**Density of states near the Fermi level and work function of films that contain carbon**

Calculated values of density of states near the Fermi level and work function for 8 films that contain carbon follow. Method: PBE. Program: SIESTA 5.4.2. The crystal structures were relaxed beforehand with LDA.

```
crystal         crystal structure    film  DOS within 0.2 eV of the Fermi level (states/eV per atom)  work function (eV)
RbC8(10-10)                P6/mmm   8.5 Å                                                        0.5                2.55
Ge3C(11-20)                  P3m1   5.3 Å                                                        0.6                4.71
TiTa3C3(11-20)                R3m   6.1 Å                                                        0.6                3.41
TaGeC2(10-10)              P6_3mc  11.3 Å                                                        0.3                4.52
Ti5WC6(100)                  C2/m  19.2 Å                                                        0.3                3.91
Si2Ge5C(11-20)               P3m1   5.6 Å                                                        0.3                4.59
NbSiC2(10-10)              P6_3mc  13.7 Å                                                        0.4                3.39
HfC(001)                rock salt   4.6 Å                                                        0.1                2.76
```

The largest work function belongs to Ge3C(11-20) (4.71 eV), the smallest work function to RbC8(10-10) (2.55 eV). No clear link between work function and density of states near the Fermi level appears here.